We report here the Poisson's ratio and estimated Vickers hardness of 8 crystals that contain silicon. Each value comes from a PBE calculation run in the unnamed plane-wave code.

| crystal | structure | Poisson's ratio | estimated Vickers hardness (GPa) |
|---|---|---|---|
| SiC | wurtzite | 0.165 | 28 |
| Si2Ge3Sn | Cmc2_1 | 0.212 | 7 |
| SiGe | wurtzite | 0.199 | 8 |
| SiGe2Sn | Cm | 0.217 | 6 |
| Si7Sn | P-43m | 0.223 | 8 |
| Si5Ge | C2/m | 0.211 | 9 |
| Si4GeSn3 | P-43m | 0.223 | 6 |
| SiC | zinc blende | 0.161 | 28 |

The estimated Vickers hardness and the Poisson's ratio tend to move in opposite directions: a higher estimated Vickers hardness usually comes with a lower Poisson's ratio. Not every pair follows the rule. For Si7Sn the estimated Vickers hardness is 8 GPa and for Si2Ge3Sn it is 7 GPa, yet the Poisson's ratio of Si7Sn (0.223) is higher than that of Si2Ge3Sn (0.212).